Point defects in crystals that contain sulfur, distance to the site's neighbours and change in volume per atom

The table lists distance to the site's neighbours and change in volume per atom for 11 point defects in crystals that contain sulfur, all computed with PBEsol in GPAW.

```json
[
  {"crystal": "PbS2", "crystal structure": "Ibam", "defect": "25% In, +1% biaxial strain in the (100) plane", "mean distance to neighbours (Å)": 2.994, "change in volume (%)": -1.701},
  {"crystal": "Ge2TeS", "crystal structure": "Pm", "defect": "Bi-doped, −1% biaxial strain in the (001) plane, cell of 32 atoms", "mean distance to neighbours (Å)": 2.903, "change in volume (%)": 0.107},
  {"crystal": "Zn2BeS3", "crystal structure": "P3m1", "defect": "12.5% In", "mean distance to neighbours (Å)": 2.553, "change in volume (%)": 3.633},
  {"crystal": "Mn2SiS4", "crystal structure": "Pnma", "defect": "Sb-doped, cell of 28 atoms", "mean distance to neighbours (Å)": 2.544, "change in volume (%)": 0.152},
  {"crystal": "ZnCd2HgSe3S", "crystal structure": "Pm", "defect": "As-doped, cell of 32 atoms", "mean distance to neighbours (Å)": 2.521, "change in volume (%)": -0.329},
  {"crystal": "Zn2CdHgS4", "crystal structure": "P3m1", "defect": "25% As, +2.4% biaxial strain in the (0001) plane", "mean distance to neighbours (Å)": 2.508, "change in volume (%)": 2.956},
  {"crystal": "AgGaS2", "crystal structure": "I-42d", "defect": "Ge-doped, cell of 32 atoms", "mean distance to neighbours (Å)": 2.494, "change in volume (%)": 0.759},
  {"crystal": "ZnS", "crystal structure": "wurtzite", "defect": "Cd-doped, cell of 36 atoms", "mean distance to neighbours (Å)": 2.481, "change in volume (%)": 1.405},
  {"crystal": "Cd3SeS2", "crystal structure": "P3m1", "defect": "8.33% Ga", "mean distance to neighbours (Å)": 2.433, "change in volume (%)": -0.311},
  {"crystal": "Zn2CdSeS2", "crystal structure": "P3m1", "defect": "Al-doped, cell of 24 atoms", "mean distance to neighbours (Å)": 2.371, "change in volume (%)": -0.354},
  {"crystal": "Cd2HgSe2S", "crystal structure": "Imm2", "defect": "Al-doped, cell of 30 atoms", "mean distance to neighbours (Å)": 2.359, "change in volume (%)": -0.908}
]
```

Zn2BeS3 with 12.5% In tops the table in change in volume per atom with 3.633 %, while PbS2 with 25% In sits at the bottom with −1.701 %. Here the distance to the site's neighbours and the change in volume per atom look unrelated. Averaged over the 5 crystals that contain zinc, the change in volume per atom is 1.462 %, against −0.317 % for the rest.